For 12 crystals of space group P4/mmm, the Debye temperature and minimum direct gap were calculated with r2SCAN using the unnamed plane-wave code, and the results are collected below.

```
crystal	elastic Debye temperature (K)	minimum direct gap (eV)
SrCaO2	529.01	3.86
MgZnO2	687.82	3.70
CaSn2PbO6	501.18	3.42
GaAlN2	913.34	2.92
Ba3ZrSn2O9	523.87	2.56
GaPb2SbO6	457.11	1.48
Ba2GaSbO6	523.50	1.21
Sc2InN3	706.11	0.76
Y2Sc5GaN8	757.11	0.57
Y2Sc5AlN8	806.35	0.52
YScN2	735.37	0.43
YCd4SbO4	283.45	0.33
```

GaAlN2 has the highest Debye temperature in the table, at 913.34 K, and YCd4SbO4 the lowest, at 283.45 K. The minimum direct gap does not follow the Debye temperature in any clear way here. The 7 crystals that contain oxygen have a mean Debye temperature of 500.85 K, the others one of 783.66 K.

Keep in mind that these calculations say nothing about whether each crystal can be made. Some are known only from calculations.